Crystals of space group Fm-3m compared by band gap, Fermi velocity, density of states near the Fermi level and density

For 9 crystals of space group Fm-3m we computed the band gap, Fermi velocity, density of states near the Fermi level and density at the r2SCAN level in the unnamed plane-wave code. The results are given in the following table.

```
crystal  band gap (eV)  mean Fermi velocity (×10⁵ m/s)  DOS within 0.2 eV of the Fermi level (states/eV per atom)  density (g/cm³)
Ni3Sn              0.0                             5.0                                                      0.662             9.71
Cu3Pt              0.0                             8.0                                                      0.299            12.74
AlAg3              0.0                            13.9                                                      0.257             8.72
Zr3Sn              0.0                             2.3                                                      1.505             7.36
TaNb3              0.0                             5.4                                                      1.421            10.59
TiMo3              0.0                             5.7                                                      0.782             8.96
VMo3               0.0                             6.6                                                      0.512             9.38
YCd3               0.0                             8.7                                                      0.307             7.81
YMg3               0.0                             6.8                                                      0.426             2.75
```

The highest density in the table belongs to Cu3Pt (12.74 g/cm³), and the lowest to YMg3 (2.75 g/cm³). In this table there is no clear relation between the Fermi velocity and the density.